# Results for crystals that contain tungsten: c-axis Drude plasma energy, product of resistivity and mean free path and density

The following table gives calculated values for 14 crystals that contain tungsten: the c-axis Drude plasma energy, product of resistivity and mean free path and density, obtained with PBEsol in GPAW 26.7.0. Of the listed quantities, the mean atomic mass is the one that does not depend on the calculations, since the formula determines it.

| crystal | c-axis Drude plasma energy (eV) | resistivity × mean free path (×10⁻¹⁶ Ω m²) | density (g/cm³) | mean atomic mass (u) |
|---|---|---|---|---|
| WMo2 (I4/mmm) | 8.134 | 6.68 | 13.469 | 125.25 |
| TaWN (P3m1) | 8.026 | 6.37 | 16.581 | 126.27 |
| PtWMo2 (P4/mmm) | 7.923 | 5.68 | 15.597 | 142.71 |
| WB2 (R-3m) | 7.901 | 8.15 | 12.556 | 68.49 |
| NbW4 (R-3m) | 7.320 | 8.92 | 17.215 | 165.65 |
| Ta2W (I4/mmm) | 6.137 | 6.10 | 17.822 | 181.91 |
| TiAl2W (P4/mmm) | 5.456 | 10.64 | 7.693 | 71.42 |
| Ta2CuW (P4/mmm) | 5.426 | 8.70 | 16.106 | 152.32 |
| AlCo2W (P4/mmm) | 4.521 | 12.48 | 11.378 | 82.17 |
| WSiC2 (P3m1) | 3.951 | 17.31 | 8.484 | 58.99 |
| WSiGe2 (P-4m2) | 3.522 | 12.42 | 6.719 | 89.30 |
| WC (WC type) | 3.248 | 24.85 | 15.810 | 97.93 |
| WMoSi4 (P4/mmm) | 2.879 | 49.49 | 8.122 | 65.36 |
| TiTaAlW (P4mm) | 2.845 | 18.16 | 11.290 | 109.91 |

The largest product of resistivity and mean free path belongs to WMoSi4, at 49.49 ×10⁻¹⁶ Ω m². The smallest product of resistivity and mean free path belongs to PtWMo2, at 5.68 ×10⁻¹⁶ Ω m². As a tendency, a higher c-axis Drude plasma energy goes with a smaller product of resistivity and mean free path. A few crystals may depart from it. The trend does not hold for WMo2 and PtWMo2. Although WMo2 has the higher c-axis Drude plasma energy, 8.134 eV compared with 7.923 eV, its product of resistivity and mean free path of 6.68 ×10⁻¹⁶ Ω m² is larger than that of PtWMo2, 5.68 ×10⁻¹⁶ Ω m². The 3 crystals that contain silicon have a mean product of resistivity and mean free path of 26.41 ×10⁻¹⁶ Ω m². For the others, the mean is 10.61 ×10⁻¹⁶ Ω m².